This section reports calculated mean nearest-neighbour distance and density for 11 crystals of three elements. All values were obtained with r2SCAN as implemented in the unnamed code.

```
crystal           structure  mean nearest-neighbour distance (Å)  density (g/cm³)
Si2PbN4               I-42d                               1.7988            6.459
MgTiO3     cubic perovskite                               2.0612            3.617
NbAuN2                 R-3m                               2.0649            9.870
TiWN2                 P-6m2                               2.1470           10.893
Ni5Si3Ge2              C2/m                               2.3380            6.853
CePrH6               P4/mmm                               2.3397            5.971
CoNiAs2               P-3m1                               2.3970            8.071
Al4CuRu              P4/nmm                               2.5027            4.657
Ga7Sb4As3                Cm                               2.5213            5.450
BaRh2P2              I4/mmm                               2.5529            6.787
MgIn2As2               R-3m                               2.7254            5.389
```

In this table, the density shows no clear dependence on the mean nearest-neighbour distance.